The table below lists the maximum gap near the Fermi level and distance to the site's neighbours of 8 point defects in crystals that contain indium. All values were calculated with PBEsol in SIESTA 5.4.2.

| crystal | crystal structure | defect | max. gap near the Fermi level (eV) | mean distance to neighbours (Å) |
|---|---|---|---|---|
| LiInTl2F6 | Fm-3m | Ge-doped, cell of 40 atoms | 3.643 | 1.8526 |
| ScInN2 | R-3m | 14.3% Zr, +1.2% biaxial strain in the (0001) plane | 1.841 | 2.2486 |
| ScAl2InS6 | R3 | 25% Hg | 1.682 | 2.6850 |
| ScInCu2O4 | P2/m | Cd-doped, cell of 32 atoms | 1.574 | 2.2912 |
| Sc3In2N5 | C2/m | Ti-doped, cell of 30 atoms | 1.219 | 2.1685 |
| Ga3InP4 | P-43m | 25% Si | 0.667 | 2.4425 |
| GaInP2 | P3m1 | Hg-doped, cell of 36 atoms | 0.637 | 2.5241 |
| InAlSb2 | R3m | 14.3% Cd, −1% biaxial strain in the (0001) plane | 0.433 | 2.7788 |

The maximum gap near the Fermi level ranges from 0.433 eV for InAlSb2 with 14.3% Cd up to 3.643 eV for Ge-doped LiInTl2F6. When the crystals are compared, those with a larger distance to the site's neighbours usually show a smaller maximum gap near the Fermi level, though there may be exceptions. An exception is ScAl2InS6 with 25% Hg: its distance to the site's neighbours is larger than that of Ti-doped Sc3In2N5 (2.6850 Å against 2.1685 Å), yet its maximum gap near the Fermi level is larger (1.682 eV against 1.219 eV).